### Films with (11-20) faces and their electron affinity, minimum direct gap and surface energy

We calculated the electron affinity, minimum direct gap and surface energy of 8 films with (11-20) faces with r2SCAN in VASP 6.6.1. The results are collected in the table below.

| crystal | crystal structure | film | electron affinity (eV) | minimum direct gap (eV) | surface energy (J/m²) |
|---|---|---|---|---|---|
| GaInP2(11-20) | P3m1 | 6.0 Å | 4.4 | 1.610 | 0.7 |
| CdPbTeSe(11-20) | R3m | 6.4 Å | 3.2 | 2.127 | 0.2 |
| Al3GaP2N2(11-20) | P3m1 | 8.7 Å | 3.9 | 1.368 | 0.5 |
| InCdSbS(11-20) | R3m | 6.6 Å | 3.9 | 1.471 | 0.4 |
| SrCuAs(11-20) | P6_3/mmc | 6.3 Å | 3.4 | 0.457 | 1.0 |
| Pb2SeS(11-20) | R-3m | 4.3 Å | 3.0 | 2.089 | 0.2 |
| ScAlO3(11-20) | R-3 | 5.0 Å | 2.4 | 4.053 | 1.6 |
| MgTe(11-20) | wurtzite | 9.2 Å | 2.8 | 3.346 | 0.4 |

- In general, the electron affinity is smaller where the minimum direct gap is larger, although there are exceptions.
- GaInP2(11-20) and SrCuAs(11-20) do not follow this tendency. GaInP2(11-20) has the larger minimum direct gap (1.610 eV against 0.457 eV), but its electron affinity is larger (4.4 eV against 3.4 eV).
- ScAlO3(11-20) has the largest minimum direct gap, 4.053 eV. SrCuAs(11-20) has the smallest, 0.457 eV.